The table lists volume per atom, effective hole mass, effective electron mass and minimum direct gap for 19 crystals that contain lithium. All values were calculated with r2SCAN in the unnamed code.

```json
[
  {"crystal": "NaLiIn4Ag2S8 (C2)", "volume per atom (Å³)": 24.728, "hole mass (mₑ)": 0.66, "electron mass (mₑ)": 0.220, "minimum direct gap (eV)": 1.635},
  {"crystal": "SrLi2SnS4 (I-42m)", "volume per atom (Å³)": 22.414, "hole mass (mₑ)": 0.88, "electron mass (mₑ)": 0.674, "minimum direct gap (eV)": 2.980},
  {"crystal": "Na5LiS6 (Amm2)", "volume per atom (Å³)": 21.476, "hole mass (mₑ)": 0.97, "electron mass (mₑ)": 0.376, "minimum direct gap (eV)": 2.004},
  {"crystal": "LiInTe2 (R3m)", "volume per atom (Å³)": 33.118, "hole mass (mₑ)": 0.42, "electron mass (mₑ)": 0.112, "minimum direct gap (eV)": 0.369},
  {"crystal": "Li2BeSnS4 (I-4)", "volume per atom (Å³)": 19.720, "hole mass (mₑ)": 0.67, "electron mass (mₑ)": 0.502, "minimum direct gap (eV)": 3.036},
  {"crystal": "LiAl2AgTe4 (I-4)", "volume per atom (Å³)": 30.392, "hole mass (mₑ)": 0.45, "electron mass (mₑ)": 0.205, "minimum direct gap (eV)": 2.367},
  {"crystal": "Li2S (antifluorite)", "volume per atom (Å³)": 15.357, "hole mass (mₑ)": 0.75, "electron mass (mₑ)": 0.397, "minimum direct gap (eV)": 4.958},
  {"crystal": "LiScO2 (R-3m)", "volume per atom (Å³)": 12.468, "hole mass (mₑ)": 1.18, "electron mass (mₑ)": 0.598, "minimum direct gap (eV)": 4.412},
  {"crystal": "Li2AlGaO4 (C2/m)", "volume per atom (Å³)": 8.405, "hole mass (mₑ)": 1.17, "electron mass (mₑ)": 0.486, "minimum direct gap (eV)": 5.986},
  {"crystal": "Li5BrCl4 (I4/mmm)", "volume per atom (Å³)": 17.539, "hole mass (mₑ)": 1.03, "electron mass (mₑ)": 0.448, "minimum direct gap (eV)": 6.795},
  {"crystal": "Rb2LiSbI6 (Fm-3m)", "volume per atom (Å³)": 42.468, "hole mass (mₑ)": 0.89, "electron mass (mₑ)": 0.363, "minimum direct gap (eV)": 2.434},
  {"crystal": "LiGaSeS (I2_12_12_1)", "volume per atom (Å³)": 21.576, "hole mass (mₑ)": 0.58, "electron mass (mₑ)": 0.320, "minimum direct gap (eV)": 3.149},
  {"crystal": "NaLiGa2Se4 (C222_1)", "volume per atom (Å³)": 25.852, "hole mass (mₑ)": 0.65, "electron mass (mₑ)": 0.294, "minimum direct gap (eV)": 2.428},
  {"crystal": "LiAl2AgSe4 (I-4)", "volume per atom (Å³)": 23.900, "hole mass (mₑ)": 1.44, "electron mass (mₑ)": 0.212, "minimum direct gap (eV)": 2.704},
  {"crystal": "KLiTa2O6 (R32)", "volume per atom (Å³)": 12.024, "hole mass (mₑ)": 2.17, "electron mass (mₑ)": 0.507, "minimum direct gap (eV)": 3.047},
  {"crystal": "Li2GaInS4 (I-4)", "volume per atom (Å³)": 21.387, "hole mass (mₑ)": 0.71, "electron mass (mₑ)": 0.346, "minimum direct gap (eV)": 3.099},
  {"crystal": "Li8Te3O (Pm-3m)", "volume per atom (Å³)": 18.616, "hole mass (mₑ)": 0.65, "electron mass (mₑ)": 0.404, "minimum direct gap (eV)": 2.130},
  {"crystal": "LiTi2BiO6 (R3)", "volume per atom (Å³)": 11.446, "hole mass (mₑ)": 2.15, "electron mass (mₑ)": 1.659, "minimum direct gap (eV)": 3.247},
  {"crystal": "LiAlCd2Se4 (I-42m)", "volume per atom (Å³)": 25.962, "hole mass (mₑ)": 0.44, "electron mass (mₑ)": 0.185, "minimum direct gap (eV)": 2.208}
]
```

Crystals with a larger effective electron mass mostly have a larger effective hole mass as well. Li2BeSnS4 does not follow this. Its effective electron mass is larger than that of LiAl2AgSe4, 0.502 mₑ against 0.212 mₑ. Yet its effective hole mass is smaller: 0.67 mₑ against 1.44 mₑ. For the 5 crystals that contain oxygen, the effective hole mass averages 1.46 mₑ. For the remaining crystals it averages 0.75 mₑ. The effective hole mass is largest for KLiTa2O6 (2.17 mₑ) and smallest for LiInTe2 (0.42 mₑ). Compare Li2BeSnS4 and KLiTa2O6. The effective electron mass is 0.502 mₑ and 0.507 mₑ, nearly equal. The effective hole mass is 0.67 mₑ and 2.17 mₑ, clearly different.